**Calculated elastic constant C12, transverse speed of sound and volume per atom for crystals that contain lead**

The table below lists the elastic constant C12, transverse speed of sound and volume per atom of 12 crystals that contain lead, all calculated with SevenNet-l3i5 in SevenNet 0.13.0.

| crystal | C12 (GPa) | transverse speed of sound (km/s) | volume per atom (Å³) |
|---|---|---|---|
| Si11Pb (P3m1) | 49 | 3.1 | 22.2 |
| Na2Pb6BiSbO12 (R-3) | 58 | 1.6 | 16.2 |
| Ba3PbO (Pm-3m) | 28 | 1.6 | 34.3 |
| TiPbSeO2 (P4/mmm) | 139 | 2.6 | 16.7 |
| PbS (rock salt) | 21 | 1.8 | 27.1 |
| Al2PbC2 (P-3m1) | 75 | 2.5 | 14.8 |
| SnPb3Te3S (P4/mmm) | 41 | 1.7 | 32.8 |
| CdPbP2 (P-4m2) | 26 | 1.9 | 28.4 |
| Sr2TiPbO6 (Fm-3m) | 92 | 3.2 | 13.9 |
| PbTe (rock salt) | 9 | 1.7 | 35.4 |
| Pb3SeS2 (I4/mmm) | 50 | 1.6 | 28.1 |
| PbSe (rock salt) | 18 | 1.6 | 30.1 |

Crystals with a higher elastic constant C12 mostly have a smaller volume per atom, though not in every case. SnPb3Te3S and PbS go against this. SnPb3Te3S has the higher elastic constant C12 of the two (41 GPa against 21 GPa), yet its volume per atom is larger: 32.8 Å³ against 27.1 Å³. Going down the group in PbS 21 GPa, PbSe 18 GPa, PbTe 9 GPa, the elastic constant C12 falls at each step.